Calculated band gap and density of crystals that contain chlorine

For 10 crystals that contain chlorine, band gap and density were calculated with PBEsol using GPAW 26.7.0. The results are given below.

```
crystal               band gap (eV)  density (g/cm³)
In3ClO4 (P4/mmm)                0.0            6.023
NaAuCl2 (Amm2)                  0.0            5.593
Cd2SbCl (R3m)                   0.0            4.959
Cs2GeSnBr4Cl2 (Pmmm)            0.0            4.132
Zn2PCl (P3m1)                   0.0            3.735
Rb2CuAsCl6 (P-3m1)              1.4            3.416
Cs2GeSnCl6 (Pm)                 3.3            3.288
Rb2TeCl6 (Fm-3m)                2.4            3.234
Na2Ge2Br3Cl3 (P-4m2)            0.2            3.078
Na4Cl3F (Pm-3m)                 5.0            2.246
```

Band gap and density tend to move in opposite directions here. Crystals with a larger band gap mostly show a lower density. Compared with Na2Ge2Br3Cl3, Cs2GeSnCl6 has a larger band gap (3.3 eV against 0.2 eV) but a higher density (3.288 g/cm³ against 3.078 g/cm³), contrary to the tendency. Of all entries, In3ClO4 shows the highest density (6.023 g/cm³) and Na4Cl3F the lowest (2.246 g/cm³). With PBEsol, calculated band gaps usually come out smaller than the measured values. Some of these crystals exist only on paper, and calculations of this kind cannot show whether all of them can be made.